Below are 9 crystals of two elements. Their mean nearest-neighbour distance, density of states near the Fermi level and formation energy come from calculations with r2SCAN+SOC, run in the unnamed code. One column needs no calculation at all. The mean atomic mass comes straight from the chemical formula.

| crystal | structure | mean nearest-neighbour distance (Å) | mean atomic mass (u) | DOS within 0.2 eV of the Fermi level (states/eV per atom) | formation energy (eV/atom) |
|---|---|---|---|---|---|
| Nb8Sn | I4/mmm | 2.845 | 96 | 1.1 | -0.05 |
| PtSn | NiAs type | 2.742 | 157 | 0.4 | -0.57 |
| PtAs | NiAs type | 2.621 | 135 | 0.5 | -0.24 |
| V2Mo | I4/mmm | 2.623 | 66 | 1.2 | -0.09 |
| Nb2Mo | I4/mmm | 2.777 | 94 | 0.9 | -0.10 |
| PtSb | NiAs type | 2.769 | 158 | 0.4 | -0.38 |
| PtBi | NiAs type | 2.825 | 202 | 0.5 | -0.15 |
| Ti2Mo | I4/mmm | 2.692 | 64 | 1.5 | -0.05 |
| Hf2Mo | I4/mmm | 2.838 | 151 | 1.3 | 0.00 |

Most crystals with a higher density of states near the Fermi level also have a higher formation energy. This is a tendency, not a strict rule. V2Mo and Nb8Sn go against this tendency. V2Mo has the higher density of states near the Fermi level of the two (1.2 states/eV per atom and 1.1 states/eV per atom), but its formation energy of -0.09 eV/atom is lower than that of Nb8Sn, which is -0.05 eV/atom.

Down the group, the density of states near the Fermi level changes without a consistent direction: PtAs 0.5 states/eV per atom, PtSb 0.4 states/eV per atom, PtBi 0.5 states/eV per atom. Of the crystals in the table, 4 contain platinum. These have a mean density of states near the Fermi level of 0.5 states/eV per atom. The other crystals have a mean of 1.2 states/eV per atom.